Calculated values of density of states near the Fermi level and Young's modulus for 7 crystals of space group Pmc2_1 follow. Method: PBEsol. Program: VASP 6.6.1.

```
crystal	DOS within 0.2 eV of the Fermi level (states/eV per atom)	Young's modulus (GPa)
GaNi2As	0.3	164.72
NiPtSiGe	0.3	206.31
PtIrSi2	0.1	266.79
CoPtSi2	0.2	259.19
AlNi2As	0.3	170.87
AlBPN	0.2	217.82
GaNi2Bi	0.3	108.14
```

As a rule, the Young's modulus is lower where the density of states near the Fermi level is higher. The Young's modulus ranges from 108.14 GPa for GaNi2Bi to 266.79 GPa for PtIrSi2.